This table contains maximum zone-centre phonon frequency without LO shift, minimum optical phonon frequency, formation energy and density of 9 crystals of space group I-4m2. The values come from PBE+D4 calculations run in CP2K.

```
crystal	max. phonon at Γ, no LO shift (cm⁻¹)	min. optical phonon at Γ (cm⁻¹)	formation energy (eV/atom)	density (g/cm³)
GaIn2SbAs2	236.77	34.3	-0.126	5.5
In3SbP2	301.72	35.7	-0.119	5.1
In3AsP2	318.32	50.3	-0.190	5.0
AlGa2SbAs2	361.54	-143.3	-0.254	4.9
Al3SbAs2	372.10	68.5	-0.278	3.9
AlGa2As2P	394.81	17.1	-0.382	4.4
GaIn2As2N	407.85	-57.7	-0.041	5.8
Al3AsP2	448.30	105.2	-0.548	2.9
AlGa2As2N	475.63	73.7	-0.210	4.9
```

The density ranges from 2.9 g/cm³ for Al3AsP2 to 5.8 g/cm³ for GaIn2As2N. A higher density mostly goes with a higher formation energy in this table. The tendency does not hold for GaIn2SbAs2 compared with In3SbP2. With density values of 5.5 g/cm³ and 5.1 g/cm³, their formation energies are -0.126 eV/atom and -0.119 eV/atom, so the formation energy of GaIn2SbAs2 is lower. Of the crystals listed, 4 contain indium. Their mean density is 5.3 g/cm³, against 4.2 g/cm³ for the others.

In the phonon table, negative frequencies stand for imaginary ones. An imaginary frequency means that the structure is not stable in this form.